# Computed net spin moments per atom of crystals that contain manganese

We calculated net spin moments per atom for 14 crystals that contain manganese. The runs used AM05 in VASP 6.6.1. Results are in the table. Geometry relaxation was done with a different method, PBE, before these calculations. The calculations do not give the mean atomic mass. The formula fixes it.

| crystal | net moment per atom (μB) | mean atomic mass (u) |
|---|---|---|
| Mn3Au3Sn2 (Amm2) | 1.44 | 124.1 |
| Mn3CuAu2Sn2 (Amm2) | 1.27 | 107.5 |
| Mn3NiSb3As5 (Pm) | 0.18 | 80.3 |
| Mn5Sn3 (P6_3/mcm) | 1.89 | 78.9 |
| Mn6GaAuC2 (P4/mmm) | 1.44 | 62.0 |
| Mn5Ge3 (P6_3/mcm) | 1.66 | 61.6 |
| Mn5Ga3 (P6_3/mcm) | 1.74 | 60.5 |
| Mn6AlAuC2 (P4/mmm) | 1.14 | 57.8 |
| Mn3GaC (Pm-3m) | 0.83 | 49.3 |
| Mn6AlGaC2 (Fm-3m) | 0.81 | 45.0 |
| Mn5Si3 (P6_3/mcm) | 1.40 | 44.9 |
| Mn3AlC (Pm-3m) | 0.80 | 40.8 |
| MnNiO2 (I4_1/amd) | 1.49 | 36.4 |
| NaLiMn2S4 (Pmm2) | 0.99 | 33.5 |

No clear link between the net spin moment per atom and the mean atomic mass appears in these results. Going down the group, with all else fixed, the net spin moment per atom grows steadily: Mn5Si3 1.40 μB, Mn5Ge3 1.66 μB, Mn5Sn3 1.89 μB. The net spin moment per atom ranges from 0.18 μB for Mn3NiSb3As5 to 1.89 μB for Mn5Sn3. Some of these crystals exist only on paper. Calculations like these do not show which ones can be made.